# Computed lattice parameter c, net spin moment per atom, volume per atom and lattice parameter b of crystals of space group Imm2 that contain fluorine

Calculations with PBE+U in VASP gave the lattice parameter c, net spin moment per atom, volume per atom and lattice parameter b shown here. The table contains 10 crystals of space group Imm2 that contain fluorine.

| crystal | c (Å) | net moment per atom (μB) | volume per atom (Å³) | b (Å) |
|---|---|---|---|---|
| Li2VFeF7 | 6.928 | 0.182 | 13.01 | 10.66 |
| KNaFe2F7 | 7.725 | 0.091 | 14.34 | 11.00 |
| NaLiMn2F7 | 7.794 | 0.818 | 14.11 | 10.63 |
| Mn4O3F5 | 6.435 | 1.417 | 12.10 | 7.21 |
| Li2Fe2F7 | 6.969 | 0.091 | 12.92 | 10.92 |
| Na2Mn2F7 | 7.767 | 0.818 | 13.95 | 10.66 |
| Li2MnFeF7 | 6.998 | 0.000 | 13.23 | 10.85 |
| In2FeNiF7 | 8.418 | 0.273 | 15.69 | 10.66 |
| NaMn2TlF7 | 7.952 | 0.818 | 15.16 | 11.06 |
| Na2Fe2F7 | 7.668 | 0.091 | 13.63 | 10.67 |

A larger lattice parameter c tends to go with a larger volume per atom. The rule does not hold for every pair. NaLiMn2F7 and KNaFe2F7 go against this tendency. NaLiMn2F7 has the larger lattice parameter c of the two (7.794 Å against 7.725 Å). Yet its volume per atom is smaller (14.11 Å³ against 14.34 Å³). Among these crystals, the volume per atom is largest for In2FeNiF7 (15.69 Å³). It is smallest for Mn4O3F5 (12.10 Å³).